Computed with PBE (SIESTA): density, formation energy and volume per atom for 10 crystals of space group I4mm.

| crystal | density (g/cm³) | formation energy (eV/atom) | volume per atom (Å³) |
|---|---|---|---|
| SrLaAlO4 | 5.783 | −3.211 | 13.02 |
| VMoO5 | 3.223 | −2.064 | 16.70 |
| Ti2SnN2O | 5.328 | −1.325 | 13.43 |
| ScIrSi3 | 6.450 | −0.631 | 16.55 |
| TaVS5 | 2.960 | −0.460 | 31.43 |
| NbWMoSi6 | 7.114 | −0.436 | 14.04 |
| CoPdRuSi6 | 5.388 | −0.297 | 14.89 |
| AlCoAg | 7.591 | −0.057 | 14.13 |
| AlIn3Ni2Cu2 | 8.251 | −0.019 | 15.49 |
| InCuSn | 7.553 | 0.140 | 21.77 |

Crystals with a higher formation energy mostly have a higher density too. An exception: TaVS5 has a higher formation energy than SrLaAlO4 (−0.460 eV/atom, −3.211 eV/atom), and still its density is lower (2.960 g/cm³, 5.783 g/cm³). Averaged over the 3 crystals that contain oxygen, the formation energy is −2.200 eV/atom, against −0.251 eV/atom for the rest. At 0.140 eV/atom, the formation energy of InCuSn is the highest here. The formation energy of SrLaAlO4, −3.211 eV/atom, is the lowest.